# Calculated minimum direct gap and shear modulus for crystals of three elements

The table below lists minimum direct gap and shear modulus for 10 crystals of three elements, all calculated with TPSS in VASP 6.6.1.

```
crystal                    minimum direct gap (eV)  shear modulus (GPa)
SiGeO4 (Cmmm)                                 2.88               166.20
TiSiO4 (Cmmm)                                 1.09               150.09
PbTiO3 (cubic perovskite)                     1.65               101.74
TaFeSb (half-Heusler)                         1.57                94.48
HfPbO3 (cubic perovskite)                     2.47                91.64
PbZrO3 (cubic perovskite)                     2.43                82.10
HfTeF2 (P4/mmm)                               0.29                39.82
Al4SbAs3 (P-43m)                              0.83                37.42
LiRuN (P6_3mc)                                0.98                30.75
NaLiCl2 (P4/mmm)                              5.72                17.55
```

SiGeO4 has the highest shear modulus here (166.20 GPa), and NaLiCl2 the lowest (17.55 GPa). Comparing shear modulus with minimum direct gap across the table, I don't see a clear pattern. The 5 crystals that contain oxygen have a mean shear modulus of 118.35 GPa, the others one of 44.00 GPa.